The table lists the band gaps of 13 crystals of space group P4/mmm, calculated with PBEsol in CP2K 2026.2. The calculations start from structures already relaxed with r2SCAN. We obtain the mean atomic mass from the formula, not from the calculations.

```
crystal    mean atomic mass (u)  band gap (eV)
Pt5Rh                     179.7            0.0
BaHf2PbO6                  79.8            3.5
ZrHfPb2O6                  78.0            2.3
BaCaHf2O6                  63.0            3.6
BaZr2PbO6                  62.3            3.3
La2AlBiO6                  61.0            0.0
BaTi2PbO6                  53.6            1.7
Nb2CN                      53.0            0.0
La2TiRuO6                  52.3            0.0
BaCaZr2O6                  45.6            3.2
ZrNbGe2O6                  42.5            0.0
Ca2ScTaO6                  40.2            2.0
MgHfAl2O6                  35.3            2.1
```

Across these crystals, the mean atomic mass does not follow the band gap in any clear way.

PBEsol usually gives band gaps smaller than the measured values.